Listed here are 14 crystals that contain lead with their formation energies. These are calculated values, obtained with rev-vdW-DF2 in Quantum ESPRESSO 7.5, not measurements. The mean atomic mass needs no calculation of this kind, since it is fixed by the formula of each crystal. Calculations of this kind do not show whether all of these crystals can be made. Some of them exist only on paper.

```json
[
  {"crystal": "Si7Ge4PbC4", "structure": "P3m1", "formation energy (eV/atom)": 0.18, "mean atomic mass (u)": 46},
  {"crystal": "Si4Ge2PbC3", "structure": "Imm2", "formation energy (eV/atom)": 0.26, "mean atomic mass (u)": 50},
  {"crystal": "Zr4Ge3Pb4C5", "structure": "P3m1", "formation energy (eV/atom)": 0.60, "mean atomic mass (u)": 92},
  {"crystal": "CdPbS2", "structure": "Amm2", "formation energy (eV/atom)": -0.50, "mean atomic mass (u)": 96},
  {"crystal": "TaPbC2", "structure": "P3m1", "formation energy (eV/atom)": 0.85, "mean atomic mass (u)": 103},
  {"crystal": "GePbSe3", "structure": "R3m", "formation energy (eV/atom)": -0.22, "mean atomic mass (u)": 103},
  {"crystal": "HfPbSeC", "structure": "P3m1", "formation energy (eV/atom)": 0.00, "mean atomic mass (u)": 119},
  {"crystal": "CdPbSe2", "structure": "Cm", "formation energy (eV/atom)": -0.40, "mean atomic mass (u)": 119},
  {"crystal": "Zr2Pb2Te3Se3", "structure": "Amm2", "formation energy (eV/atom)": -0.71, "mean atomic mass (u)": 122},
  {"crystal": "Pb4TeSeS2", "structure": "Pmm2", "formation energy (eV/atom)": -0.49, "mean atomic mass (u)": 137},
  {"crystal": "SnPb3TeSe3", "structure": "P4mm", "formation energy (eV/atom)": -0.50, "mean atomic mass (u)": 138},
  {"crystal": "SnPbI4", "structure": "C2/m", "formation energy (eV/atom)": -0.87, "mean atomic mass (u)": 139},
  {"crystal": "Pb8TeSe5S2", "structure": "Pm", "formation energy (eV/atom)": -0.57, "mean atomic mass (u)": 140},
  {"crystal": "SnPb3I8", "structure": "P3m1", "formation energy (eV/atom)": -0.92, "mean atomic mass (u)": 146}
]
```

As a rule, crystals with a higher formation energy have a lower mean atomic mass, though the tendency is not strict. One exception is HfPbSeC. Its formation energy is higher than that of CdPbS2 (0.00 eV/atom against -0.50 eV/atom), yet its mean atomic mass is higher (119 u against 96 u). Comparing TaPbC2 with Si7Ge4PbC4 gives one more exception: TaPbC2 has a higher formation energy, 0.85 eV/atom against 0.18 eV/atom, yet a higher mean atomic mass, 103 u against 46 u. Of the crystals listed, 5 contain carbon. Their mean formation energy is 0.38 eV/atom, while that of the others is -0.58 eV/atom. Among these crystals the formation energy is highest for TaPbC2 and lowest for SnPb3I8, with values of 0.85 eV/atom and -0.92 eV/atom.